Computed volume per atom and reflectance at 589 nm for crystals of four elements

Here I report calculated volume per atom and reflectance at 589 nm for 8 crystals of four elements. All values come from PBEsol calculations carried out in VASP.

```
crystal             volume per atom (Å³)  reflectance at 589 nm (%)
Sr2TaAlO6 (P4/mmm)                 12.01                         16
InGaZnO4 (R3m)                     11.71                         15
Hf2FeNiO6 (R3)                     11.19                         15
ZnIn2SnSb4 (Amm2)                  32.76                         41
BaSrBi2O6 (Cm)                     15.96                         14
CsMg4AsN2 (P4/mmm)                 19.89                         26
ZnBeSn2As4 (I-42m)                 23.48                         41
Mg2InAgS4 (I-42m)                  23.14                         21
```

As a rule, though not without exceptions, the crystals with a higher reflectance at 589 nm are also those whose volume per atom is larger. An exception is found for InGaZnO4 and BaSrBi2O6: the reflectance at 589 nm of InGaZnO4 is higher (15 % against 14 %), yet its volume per atom is smaller (11.71 Å³ against 15.96 Å³). I find a mean reflectance at 589 nm of 15 % for the 4 crystals that contain oxygen, and of 32 % for all others.